The table lists the longitudinal speed of sound, maximum zone-centre phonon frequency without LO shift, Debye temperature and Young's modulus of 8 crystals of four elements, as calculated with SevenNet-0 in SevenNet.

| crystal | longitudinal speed of sound (km/s) | max. phonon at Γ, no LO shift (cm⁻¹) | elastic Debye temperature (K) | Young's modulus (GPa) |
|---|---|---|---|---|
| Ti4Ru2CN (P-3m1) | 7.0 | 634 | 432 | 170.20 |
| TaNbRuO6 (C2/m) | 6.4 | 725 | 426 | 168.50 |
| TaNb5As2P4 (Imm2) | 5.8 | 330 | 374 | 167.05 |
| Cd2Fe6CN (P4/mmm) | 5.7 | 550 | 402 | 166.84 |
| NdCN2F (Cmcm) | 4.9 | 2043 | 364 | 89.98 |
| HfCo2PtSi4 (Pm) | 4.9 | 410 | 305 | 118.23 |
| In8Sb3As2P3 (Pm) | 3.4 | 284 | 174 | 37.00 |
| CuPb3Te2Se2 (Pm) | 2.7 | 173 | 146 | 36.69 |

For NdCN2F a maximum zone-centre phonon frequency without LO shift of 2043 cm⁻¹ was obtained, the highest in the set, and for CuPb3Te2Se2 one of 173 cm⁻¹, the lowest. Where the maximum zone-centre phonon frequency without LO shift is higher, the Debye temperature is mostly higher too.

This tendency is not followed by NdCN2F and Ti4Ru2CN. Although NdCN2F has the higher maximum zone-centre phonon frequency without LO shift (2043 cm⁻¹, compared with 634 cm⁻¹ for Ti4Ru2CN), its Debye temperature of 364 K is lower than the 432 K of Ti4Ru2CN. For the 3 entries that contain carbon, the mean maximum zone-centre phonon frequency without LO shift comes to 1076 cm⁻¹. The other entries give a mean of 384 cm⁻¹.